We ran PBEsol0 calculations in PySCF for 16 crystals that contain sulfur, and the table shows the resulting band gaps. We started from structures that had been relaxed with PBEsol. Keep in mind that the mean atomic mass comes from the chemical formula, not from the calculations.

| crystal | structure | band gap (eV) | mean atomic mass (u) |
|---|---|---|---|
| Hg2SeS | P6_3mc | 0.000 | 128.05 |
| Cd3HgTe2S2 | P3m1 | 0.854 | 107.14 |
| Pb3SeS2 | P-3m1 | 1.260 | 127.45 |
| Zn2TeS | P3m1 | 1.554 | 72.60 |
| Cd2SeS | P3m1 | 2.099 | 83.96 |
| CdPbS2 | P3m1 | 2.233 | 95.93 |
| Zn4TeSe2S | P-42m | 2.463 | 72.39 |
| AuCSN | P6_3mc | 2.554 | 63.76 |
| GaInS2 | Pmn2_1 | 2.796 | 62.17 |
| Zn4Se3S | P-43m | 2.927 | 66.31 |
| Zn2SeS | P6_3mc | 3.015 | 60.45 |
| BaS3 | P-42_1m | 3.098 | 58.38 |
| CuCSN | P6_3mc | 3.636 | 30.41 |
| AgCSN | P6_3mc | 3.690 | 41.49 |
| TaCu3S4 | P-43m | 3.734 | 62.48 |
| ZnS | zinc blende | 3.828 | 48.72 |

At the upper end of the band gap range is ZnS, with 3.828 eV. At the lower end is Hg2SeS, with 0.000 eV. On the whole, band gap and mean atomic mass move in opposite directions here: a larger band gap usually comes with a lower mean atomic mass. The trend does not hold for TaCu3S4 and BaS3. TaCu3S4 has a larger band gap than BaS3 (3.734 eV and 3.098 eV). Its mean atomic mass of 62.48 u is still higher than the 58.38 u of BaS3. If you split the table, the 3 crystals that contain tellurium come to a mean band gap of 1.624 eV, compared with 2.682 eV for the rest.

Not all of these crystals are necessarily makeable, and calculations like these cannot settle that. Some exist only on paper.